The following values of mean nearest-neighbour distance, work function and density of states near the Fermi level were obtained by calculation for 7 films with (001) faces. All calculations used r2SCAN as implemented in VASP.

```
crystal     crystal structure    film  mean nearest-neighbour distance (Å)  work function (eV)  DOS within 0.2 eV of the Fermi level (states/eV per atom)
Pt(001)                   fcc   3.9 Å                                 2.72                 5.8                                                      1.840
GaP(001)            rock salt   5.1 Å                                 2.43                 5.4                                                      0.555
Cu5Pt(001)               P2/m  12.5 Å                                 2.53                 4.9                                                      0.361
RhSn(001)               P2_13   5.1 Å                                 2.64                 4.4                                                      0.491
CuAg(001)                C2/m  12.9 Å                                 2.57                 4.3                                                      0.308
YSb(001)            rock salt  18.4 Å                                 3.07                 4.1                                                      0.078
VC(001)             rock salt   4.1 Å                                 1.99                 3.9                                                      0.483
```

As a tendency, the crystals whose work function is larger also show a higher density of states near the Fermi level. Compared with VC(001), CuAg(001) has a larger work function, 4.3 eV against 3.9 eV. Its density of states near the Fermi level, however, is lower: 0.308 states/eV per atom against 0.483 states/eV per atom. The largest work function in the table is that of Pt(001), at 5.8 eV, and the smallest is that of VC(001), at 3.9 eV.